The density and lattice parameter a of crystals with the zinc-blende structure

Using GPAW and PBEsol+D3, we obtained the density and lattice parameter a of 9 crystals with the zinc-blende structure, listed in the table that follows. The mean atomic mass listed alongside is simply derived from each formula.

| crystal | density (g/cm³) | mean atomic mass (u) | a (Å) |
|---|---|---|---|
| BN | 3.6 | 12.41 | 3.594 |
| CrN | 5.4 | 33.00 | 4.344 |
| BP | 3.0 | 20.89 | 4.505 |
| GaN | 6.0 | 41.87 | 4.535 |
| HfN | 11.2 | 96.25 | 4.850 |
| ZnS | 4.3 | 48.72 | 5.310 |
| ZnSe | 5.5 | 72.18 | 5.577 |
| MgS | 2.1 | 28.18 | 5.609 |
| CuI | 6.1 | 95.22 | 5.908 |

Crystals with a higher density mostly show a higher mean atomic mass too, although not every pair need follow this. BN and MgS run against this pattern. BN has the higher density (3.6 g/cm³ vs. 2.1 g/cm³), and still its mean atomic mass, 12.41 u, is lower than the 28.18 u found for MgS. The lower density of MgS comes from its larger volume per atom. It has 22.06 Å³, compared with 5.80 Å³ for BN, and this outweighs its heavier atoms. Averaged over the 4 crystals that contain nitrogen, the density is 6.5 g/cm³. For the remaining crystals it is 4.2 g/cm³. The density ranges from 2.1 g/cm³ for MgS to 11.2 g/cm³ for HfN.